# Crystals that contain germanium and their effective electron mass, minimum direct gap and mean nearest-neighbour distance

We ran MS2 calculations in GPAW on 9 crystals that contain germanium, and what you see in the table are the resulting effective electron mass, minimum direct gap and mean nearest-neighbour distance. The mean atomic mass is set by the formula alone, and the calculations don't enter into it.

| crystal | structure | electron mass (mₑ) | minimum direct gap (eV) | mean nearest-neighbour distance (Å) | mean atomic mass (u) |
|---|---|---|---|---|---|
| ZrMnIrGe | F-43m | 2.4 | 1.0 | 2.6736 | 102.75 |
| HfPdGe | half-Heusler | 0.6 | 1.5 | 2.6266 | 119.18 |
| TiPdGe | half-Heusler | 1.0 | 1.6 | 2.5533 | 75.64 |
| MgGeAs2 | I-42d | 0.1 | 1.3 | 2.4816 | 61.69 |
| GeSe2 | P3_121 | 0.5 | 1.6 | 2.3810 | 76.86 |
| BeGeAs2 | I-42d | 0.3 | 1.4 | 2.2972 | 57.87 |
| GeC | P6_3mc | 0.4 | 3.5 | 1.9819 | 42.32 |
| ZrGeO4 | P-4m2 | 0.3 | 1.3 | 1.9468 | 37.98 |
| GeO2 | P3_121 | 0.4 | 3.7 | 1.7664 | 34.88 |

A crystal with a larger mean nearest-neighbour distance here usually also has a higher mean atomic mass, though it isn't a strict rule. Against the trend, ZrMnIrGe has a larger mean nearest-neighbour distance than HfPdGe, 2.6736 Å against 2.6266 Å, and a mean atomic mass that is lower, 102.75 u against 119.18 u. The mean nearest-neighbour distance spans from 1.7664 Å for GeO2 up to 2.6736 Å for ZrMnIrGe.